**Defect formation energy and gap between filled and empty levels of germanium vacancies in crystals that contain nitrogen**

The table below gives the defect formation energy and gap between filled and empty levels of 9 germanium vacancies in crystals that contain nitrogen, calculated with r2SCAN in GPAW 26.7.0.

| crystal | crystal structure | defect | defect formation energy (eV) | gap between filled and empty levels (eV) |
|---|---|---|---|---|
| ZnGeN2 | R3m | Ge vacancy, cell of 27 atoms | 4.6 | 0.000 |
| Si5Ge7N16 | P1 | Ge vacancy (site 6 of 7), cell of 27 atoms | 9.1 | 0.000 |
| Ge3N4 | P31c | Ge vacancy (site 1 of 2), cell of 27 atoms | 9.2 | 0.000 |
| Si2Ge3SnN8 | Pm | Ge vacancy (site 3 of 3), cell of 27 atoms | 9.0 | 0.000 |
| Si2GeN4 | P2_1/m | Ge vacancy, cell of 27 atoms | 9.3 | 0.379 |
| Ge5SnN8 | Pm | Ge vacancy (site 4 of 5), cell of 27 atoms | 9.0 | 0.441 |
| Ge2SiN4 | I-42d | Ge vacancy, cell of 27 atoms | 8.1 | 0.479 |
| HfSi2Ge2SnN8 | P1 | Ge vacancy (site 1 of 2), cell of 27 atoms | 6.4 | 0.541 |
| Si3Ge3N8 | P-6 | Ge vacancy, cell of 27 atoms | 9.2 | 0.597 |

There is no clear connection between the gap between filled and empty levels and the defect formation energy of these crystals.

The energies refer to neutral defects, formed by exchanging atoms with the pure elements.